The table below lists the density and formation energy of 11 crystals of space group I4mm that contain ruthenium, calculated with PBEsol in VASP 6.6.1.

| crystal | density (g/cm³) | formation energy (eV/atom) |
|---|---|---|
| RuWO5 | 5.1 | -1.399 |
| SrCaRuO4 | 5.4 | -2.210 |
| AlCuRu | 8.3 | -0.161 |
| TiAl2RuW | 8.8 | -0.323 |
| Al6Co2Pt2RhRu | 9.4 | -0.833 |
| NiCu3Ru | 10.0 | 0.168 |
| NiCuRu | 10.5 | 0.177 |
| HfRuMoN3 | 10.9 | -0.589 |
| CoAgRu | 11.1 | 0.354 |
| AlCuPtRu2 | 12.2 | -0.108 |
| NiIrRu | 15.3 | 0.057 |

Among these crystals, RuWO5 has the lowest density (5.1 g/cm³) and NiIrRu the highest (15.3 g/cm³). Compare the formation energy and density columns: a higher formation energy tends to go with a higher density. An exception is NiCuRu: its formation energy is higher than that of AlCuPtRu2 (0.177 eV/atom against -0.108 eV/atom), yet its density is lower (10.5 g/cm³ against 12.2 g/cm³). Averaged over the 3 crystals that contain nickel, the density is 11.9 g/cm³. The remaining crystals average 8.9 g/cm³.